**Calculated density of states near the Fermi level and work function for films with (110) faces**

The table lists 12 films with (110) faces with their density of states near the Fermi level and work function. I calculated all values with PBE in SIESTA. I used structures that had already been relaxed with PBEsol.

| crystal | crystal structure | film | DOS within 0.2 eV of the Fermi level (states/eV per atom) | work function (eV) |
|---|---|---|---|---|
| Co3Pd2(110) | I4/mmm | 3.7 Å | 1.24 | 4.602 |
| LaAu(110) | CsCl type | 15.8 Å | 0.94 | 2.096 |
| CoAg(110) | P4/nmm | 5.8 Å | 0.66 | 4.326 |
| TiAlRu2(110) | Heusler | 12.8 Å | 0.71 | 4.375 |
| FeCo2Pt(110) | Pmmm | 4.2 Å | 0.98 | 4.847 |
| YNbPd(110) | I4mm | 6.8 Å | 0.93 | 2.651 |
| MnGa(110) | P4/mmm | 11.3 Å | 0.65 | 4.402 |
| TaWMo(110) | I4mm | 11.2 Å | 0.70 | 4.222 |
| NiPdSi2(110) | P4mm | 9.1 Å | 0.26 | 4.675 |
| AlFe(110) | CsCl type | 4.0 Å | 0.88 | 4.192 |
| MnAl2Co(110) | P4/mmm | 7.9 Å | 0.79 | 4.515 |
| AlCo2Pt(110) | Pmmm | 8.5 Å | 1.28 | 4.679 |

There is no evident trend connecting the work function with the density of states near the Fermi level in these data. With work functions of 4.675 eV and 4.679 eV, NiPdSi2(110) and AlCo2Pt(110) are almost alike. Their densities of states near the Fermi level, 0.26 states/eV per atom and 1.28 states/eV per atom, are not.